What follows are the calculated effective hole mass, longitudinal speed of sound and Poisson's ratio of 8 crystals of space group Amm2. The method was PBE, and the program was VASP 6.6.1.

```
crystal,hole mass (mₑ),longitudinal speed of sound (km/s),Poisson's ratio
Mg2ZnCdO4,2.46,5.769,0.37
MgZn2CdO4,0.51,5.399,0.37
Zn3CdO4,0.23,5.179,0.38
Li2TaNbO6,3.32,4.680,0.36
NbInPb2O6,0.78,3.681,0.36
Na4Ag2SbAs,0.41,3.320,0.27
K4Ag2SbAs,1.47,2.929,0.29
Mg4TeS3,0.50,5.227,0.34
```

The effective hole mass is largest for Li2TaNbO6 (3.32 mₑ) and smallest for Zn3CdO4 (0.23 mₑ). Knowing the longitudinal speed of sound of a crystal here says little about its effective hole mass.